# Results on formation energy and volume per atom for crystals of space group Cm

The following table gives calculated values for 9 crystals of space group Cm. The formation energy and volume per atom were computed with PBEsol, and all runs were performed with VASP 6.6.1.

```
crystal	formation energy (eV/atom)	volume per atom (Å³)
LuY3Si6N8O6	-2.21	11.62
Ni7RuSi8	-0.59	12.07
RbKCu6S4	-0.50	17.61
Al2GaIn3As3N3	-0.22	18.77
Si4Ge5Sn	0.04	22.57
Si2Ge3Sn	0.07	23.69
Hg5Se2S3	-0.18	26.86
GeSnSb4Se8	-0.22	26.98
Sn7C	0.42	28.61
```

The largest volume per atom in the table belongs to Sn7C (28.61 Å³), the smallest to LuY3Si6N8O6 (11.62 Å³). In general, the larger the volume per atom, the higher the formation energy, with some exceptions.

GeSnSb4Se8 and Si4Ge5Sn form an exception: the larger volume per atom belongs to GeSnSb4Se8 (26.98 Å³, compared with 22.57 Å³), whereas its formation energy (-0.22 eV/atom) is lower than that of Si4Ge5Sn (0.04 eV/atom). Averaged over the 4 crystals that contain tin, the volume per atom is 25.46 Å³. For the remaining crystals the mean is 17.39 Å³.